We calculated the Young's modulus and volume per atom of 15 crystals that contain sodium with MACE-MPA-0+D3(BJ), running the calculations in MACE 0.3.16. The table gathers the results.

```
crystal               Young's modulus (GPa)  volume per atom (Å³)
NaSbP2Se6 (C2)                           24                25.716
Na4TiZn2SnSe6S2 (Cm)                     28                24.136
NaAl2AgSe4 (I-4)                         24                24.864
Ba6Na2BiAsO12 (R-3)                     103                16.706
NaLiS2 (P-6m2)                           31                18.418
Na3PS4 (I-43m)                           25                20.323
NaLiS2 (P3m1)                            35                18.460
BaNa2MgN2O8 (P-3)                        90                11.789
NaLiTa2O6 (R3)                          196                11.404
NaLiY2S4 (P1)                            91                20.633
NaNbO3 (P4/mbm)                         240                12.189
KNaLi2Te2 (Pccm)                         33                25.686
NaSbTeSe (P2/m)                          49                27.785
NaAgO (P4/mmm)                           81                15.447
NaLiCr2F8 (Immm)                         64                12.282
```

For NaNbO3, the volume per atom is 12.189 Å³ and the Young's modulus is 240 GPa. For NaLiCr2F8, the volume per atom is 12.282 Å³, close to that of NaNbO3, but the Young's modulus is 64 GPa. There is a tendency here, though not a strict law. A larger volume per atom generally goes with a lower Young's modulus. Not every pair follows this rule. NaSbTeSe has a larger volume per atom than Na3PS4 (27.785 Å³ against 20.323 Å³), yet its Young's modulus is higher: 49 GPa against 25 GPa. A second case worth looking at involves NaLiY2S4 and NaLiS2 (P-6m2). Here NaLiY2S4 has the larger volume per atom, with 20.633 Å³ against 18.418 Å³ for NaLiS2 (P-6m2). Its Young's modulus, however, is higher, at 91 GPa compared with 31 GPa for NaLiS2 (P-6m2). Splitting the table helps here. Crystals that contain oxygen, 5 in all, average 142 GPa in Young's modulus, and the rest average 40 GPa.